Calculated mean nearest-neighbour distance and band gap for sheets that contain tin

Here are 8 sheets that contain tin. For each one we give the mean nearest-neighbour distance and band gap, calculated with PBEsol in SIESTA.

<table>
<tr><th>crystal</th><th>mean nearest-neighbour distance (Å)</th><th>band gap (eV)</th></tr>
<tr><td>Hf2Sn2TeSe4S3</td><td>2.60</td><td>0.0</td></tr>
<tr><td>CrWSn2S8</td><td>2.29</td><td>0.0</td></tr>
<tr><td>TaVSn4Se10S2</td><td>2.54</td><td>0.0</td></tr>
<tr><td>TiSn2S6</td><td>2.50</td><td>0.5</td></tr>
<tr><td>YSnSbTe4</td><td>3.05</td><td>0.6</td></tr>
<tr><td>ScSnSbTe4</td><td>2.99</td><td>0.7</td></tr>
<tr><td>LaSnSbTe4</td><td>3.10</td><td>0.7</td></tr>
<tr><td>MgGeSn2O4</td><td>2.08</td><td>2.6</td></tr>
</table>

LaSnSbTe4 has the largest mean nearest-neighbour distance in the table, at 3.10 Å. MgGeSn2O4 has the smallest mean nearest-neighbour distance, at 2.08 Å. The mean nearest-neighbour distance and the band gap do not follow each other in any clear way in this set.